# Density and formation energy of crystals of space group P-3m1 that contain selenium

For 14 crystals of space group P-3m1 that contain selenium, density and formation energy were calculated with LDA using VASP 6.6.1. The results are given below.

| crystal | density (g/cm³) | formation energy (eV/atom) |
|---|---|---|
| Bi2SbSe3 | 8.32 | -0.165 |
| In2TeSe | 5.86 | -0.358 |
| HgPt2Se3 | 11.32 | -0.378 |
| ZnPt2Se3 | 10.25 | -0.389 |
| Ga2TeSe | 5.49 | -0.390 |
| Al2TeSe | 4.02 | -0.471 |
| GaInSe2 | 5.53 | -0.482 |
| Sn5Se2S8 | 4.98 | -0.487 |
| TiNbPb2Se6 | 7.34 | -0.597 |
| Zr2HfSe6 | 6.96 | -1.040 |
| Ti3TaSe8 | 6.62 | -1.068 |
| Sr2TiNbSe6 | 5.61 | -1.317 |
| Ce2ZrSe6 | 6.41 | -1.407 |
| Ba2TiNbSe6 | 6.02 | -1.437 |

Formation energy and density do not follow each other in any evident way here. A close match in formation energy between ZnPt2Se3 and Ga2TeSe (-0.389 eV/atom, -0.390 eV/atom) is accompanied by a clear difference in density (10.25 g/cm³, 5.49 g/cm³). Series with one element varied down a group: Al2TeSe -0.471 eV/atom, Ga2TeSe -0.390 eV/atom, In2TeSe -0.358 eV/atom. The formation energy increases at each step.